The table lists the calculated change in volume per atom and maximum atomic spin moment of 11 point defects in crystals that contain sodium. All values were obtained with PBEsol in VASP 6.6.1.

```
crystal	crystal structure	defect	change in volume (%)	max. spin moment of an atom (μB)
Na2MgC2O6	R-3	Ga-doped, cell of 44 atoms	3.914	0.123
Na2Sr2CS	P-6	As-doped, cell of 36 atoms	1.368	0.137
Na2CO3	C2/m	12.5% B	0.481	0.242
NaNO3	R-3c	25% Si	4.468	0.246
NaTiBrN	R3m	14.3% S	-1.643	0.250
Na2SO4	Fddd	Cd-doped, cell of 28 atoms	3.361	0.363
K2NaCl3	P-3m1	Se-doped, cell of 24 atoms	1.644	0.492
NaInSe2	R-3m	14.3% Ti	-1.370	0.580
Na2IrO3	C2/m	25% Al	-2.320	0.692
Na2Mn2AsP	P4mm	Sb-doped, cell of 24 atoms	4.609	1.724
NaCoF4	Cmmm	6.25% O	-0.634	3.083
```

A systematic dependence of the maximum atomic spin moment on the change in volume per atom cannot be identified from these data. The largest change in volume per atom in the table is found for Sb-doped Na2Mn2AsP, at 4.609 %, and the smallest for Na2IrO3 with 25% Al, at -2.320 %.